### Table of density and mean nearest-neighbour distance for crystals of three elements

This section reports density and mean nearest-neighbour distance of 12 crystals of three elements, computed with r2SCAN in VASP.

| crystal | structure | density (g/cm³) | mean nearest-neighbour distance (Å) |
|---|---|---|---|
| Ca4Si5Ge3 | R3m | 3.1 | 2.66 |
| BaGa3Au2 | P-3m1 | 9.1 | 2.78 |
| Y2Pd2Pb | P4/mbm | 8.8 | 2.87 |
| SrZrO3 | Imma | 4.9 | 2.18 |
| LiHgCl3 | cubic perovskite | 3.6 | 2.84 |
| TiBiO3 | cubic perovskite | 8.3 | 2.13 |
| Ca2AuAs | Heusler | 6.2 | 3.13 |
| SiPb3O | Pm-3m | 9.2 | 2.68 |
| BiSbTe3 | R3m | 7.1 | 3.07 |
| PbSnS2 | R-3m | 6.3 | 2.93 |
| In2Co3Bi2 | C2/m | 10.0 | 2.54 |
| LiIn2Ge | F-43m | 5.8 | 3.06 |

The density ranges from 3.1 g/cm³ for Ca4Si5Ge3 to 10.0 g/cm³ for In2Co3Bi2. No clear relation between the density and the mean nearest-neighbour distance is apparent in this table.